## Crystals of four elements and their calculated elastic constant C11 and elastic constant C44

For 14 crystals of four elements the table gives elastic constant C11 and elastic constant C44. The numbers were calculated with PET-OMAD-S, run in UPET 0.3.1.

| crystal | C11 (GPa) | C44 (GPa) |
|---|---|---|
| AlGaIn4Sb6 (P3m1) | 73.2 | 18 |
| HfZnCu2S4 (I-4) | 99.2 | 27 |
| Zn3CdSeS3 (P3m1) | 101.2 | 22 |
| In8As4P3N (R3m) | 103.5 | 23 |
| Zn4CdSeS4 (R3m) | 105.5 | 24 |
| Ga4SbPN2 (I-42m) | 154.2 | 56 |
| AlBSbP (R3m) | 163.2 | 43 |
| TiAlAgRu (F-43m) | 179.7 | 68 |
| AlCuAgPt (P4/mmm) | 217.6 | 70 |
| AlWPC (P3m1) | 256.5 | 47 |
| Al2Ga3BN6 (P3m1) | 287.9 | 91 |
| Nb4PC2S (P-6m2) | 325.4 | 144 |
| Ta3V2WC6 (P-6) | 396.9 | 129 |
| TiNbCN (P4/mmm) | 477.1 | 119 |

As the elastic constant C11 goes up, the elastic constant C44 mostly goes up with it. In8As4P3N breaks this: its elastic constant C11 is higher than that of HfZnCu2S4, 103.5 GPa against 99.2 GPa, yet its elastic constant C44 is lower, 23 GPa against 27 GPa. Averaged over the 4 crystals that contain carbon, the elastic constant C44 is 110 GPa, against 44 GPa for the rest.

One limit of these calculations is that they do not show whether the crystals can be made. Some of them are purely on paper.